## Point defects in crystals that contain zinc: outward shift of the neighbours, defect formation energy and maximum shift of a host atom

The table below lists the outward shift of the neighbours, defect formation energy and maximum shift of a host atom of 13 point defects in crystals that contain zinc. All values were calculated with PET-OMat-S+D3(BJ) in UPET.

| crystal | crystal structure | defect | mean outward shift of neighbours (Å) | defect formation energy (eV) | max. shift of a host atom (Å) |
|---|---|---|---|---|---|
| MgZnO2 | P3m1 | Zn-on-Mg antisite, cell of 36 atoms | 0.019 | 2.532 | 0.03 |
| MgZn5S6 | Cm | S vacancy (site 4 of 6), cell of 35 atoms | -0.250 | 3.910 | 0.58 |
| MgZn2O3 | P6_3mc | Zn vacancy (site 1 of 2), cell of 47 atoms | 0.193 | 5.395 | 0.34 |
| ZnCd5S6 | P3m1 | S vacancy (site 3 of 6), cell of 47 atoms | -0.303 | 2.957 | 0.47 |
| K4ZnAs2 | R-3m | As-on-Zn antisite, cell of 28 atoms | -0.162 | 0.624 | 0.40 |
| MgSc4ZnS8 | F-43m | Zn-on-Sc antisite, cell of 28 atoms | -0.029 | 4.799 | 0.05 |
| Zn3Hg3TeSe5 | P3m1 | Hg vacancy (next to 1 Se and 3 Te), cell of 35 atoms | -0.459 | -0.003 | 0.48 |
| ZnTe | I-4m2 | Zn-on-Te antisite, +1.2% biaxial strain in the (001) plane, cell of 32 atoms | -0.076 | 4.245 | 0.16 |
| Zn2GeSnO6 | R3 | Ge vacancy, cell of 39 atoms | 0.250 | 10.002 | 0.32 |
| MgZnCdO3 | P3m1 | Mg vacancy, cell of 23 atoms | 0.216 | 8.458 | 0.30 |
| Mg3Zn2CdO6 | P3m1 | Mg vacancy (site 1 of 3), cell of 35 atoms | 0.192 | 8.685 | 0.29 |
| Mg3Zn3Se5O | R3 | Zn vacancy (site 1 of 3), cell of 23 atoms | -0.174 | 3.237 | 0.35 |
| MgZn6Te2Se5 | R3m | Se vacancy (site 5 of 5), cell of 41 atoms | -0.298 | 3.580 | 0.80 |

Crystals with a higher defect formation energy tended to have a larger outward shift of the neighbours as well. This did not hold for the S vacancy in MgZn5S6 and the Zn-on-Mg antisite in MgZnO2. The defect formation energy of the S vacancy in MgZn5S6 was higher, 3.910 eV against 2.532 eV, yet its outward shift of the neighbours was smaller, -0.250 Å against 0.019 Å.

The defects had no charge, and the energies assumed that atoms were exchanged with the pure elements.